### Results for crystals that contain sulfur, band gap and maximum zone-centre phonon frequency without LO shift

Below are band gap and maximum zone-centre phonon frequency without LO shift for 8 crystals that contain sulfur. Every value comes from PBE calculations done in the unnamed plane-wave code.

| crystal | structure | band gap (eV) | max. phonon at Γ, no LO shift (cm⁻¹) |
|---|---|---|---|
| ZnHg2SeS2 | P3m1 | 0.0 | 272.2 |
| NbTeS | F-43m | 0.0 | 377.1 |
| Hg5Te2S3 | R3m | 0.0 | 249.0 |
| In2S3 | R-3 | 0.3 | 306.4 |
| InAuS3 | C2/c | 0.5 | 322.4 |
| Ag3SbS3 | R3c | 0.9 | 323.4 |
| Al2S3 | R-3 | 2.2 | 442.9 |
| SrS | rock salt | 2.5 | 172.7 |

No clear relation between band gap and maximum zone-centre phonon frequency without LO shift shows up in this table.